Here we turn to 9 crystals that contain scandium, whose elastic constant C44 and bulk modulus were calculated with PET-OMat-S. All calculations were made in UPET 0.3.1, and the table below sets out the results.

| crystal | structure | C44 (GPa) | bulk modulus (GPa) |
|---|---|---|---|
| ScZrIr4 | F-43m | 127.0 | 225.92 |
| ScAlN2 | R-3m | 129.0 | 216.20 |
| Sc5RuN6 | P-3m1 | 145.9 | 208.39 |
| ScAl2InN4 | R3m | 108.0 | 208.17 |
| ScNi3B2 | P6/mmm | 119.5 | 204.83 |
| Sc4AlIn2N7 | R3m | 96.9 | 188.59 |
| Y2ScInN4 | R-3m | 83.3 | 163.44 |
| CaSc2GeO6 | Fm-3m | 15.5 | 118.19 |
| ScNbFe4 | P-6m2 | 52.5 | 117.44 |

Crystals with a higher bulk modulus tend to have a higher elastic constant C44 as well, though the rule is not without exceptions. ScZrIr4 is an exception: its bulk modulus is higher than that of Sc5RuN6 (225.92 GPa against 208.39 GPa), yet its elastic constant C44 is lower, 127.0 GPa against 145.9 GPa. Of all the crystals in the table, ScZrIr4 has the highest bulk modulus, 225.92 GPa, and ScNbFe4 the lowest, 117.44 GPa.